What follows is a table of 10 crystals of four elements. For each, the formation energy and Young's modulus come from calculations with PET-OMat-S, carried out in UPET 0.3.1.

| crystal | formation energy (eV/atom) | Young's modulus (GPa) |
|---|---|---|
| In2Ni3Cu2Ag (Pmm2) | 0.0004 | 105.57 |
| Na2Zn2SeC (P4mm) | −0.0268 | 35.76 |
| CoCu2SnTe4 (C2) | −0.0806 | 42.70 |
| Sc6Cr2CN (Fm-3m) | −0.3275 | 129.91 |
| CoNiSiGe (P2_1/m) | −0.3844 | 168.97 |
| SnPb5Se3S3 (C2/m) | −0.5332 | 62.56 |
| Ta3Nb3P4N2 (P1) | −0.7435 | 280.09 |
| Ti4NiPt3Si4 (P-43m) | −0.8948 | 195.91 |
| BaTiH2S2 (Pmm2) | −0.9011 | 108.97 |
| YScAl3N5 (Cm) | −1.3451 | 288.97 |

There is a general tendency in the table for a higher Young's modulus to go along with a lower formation energy. One exception is In2Ni3Cu2Ag. Its Young's modulus of 105.57 GPa is higher than the 42.70 GPa of CoCu2SnTe4, but its formation energy, at 0.0004 eV/atom, is higher than that of CoCu2SnTe4, at −0.0806 eV/atom. On average, the formation energy is −0.8054 eV/atom for the 3 crystals that contain nitrogen and −0.4029 eV/atom for the remaining ones.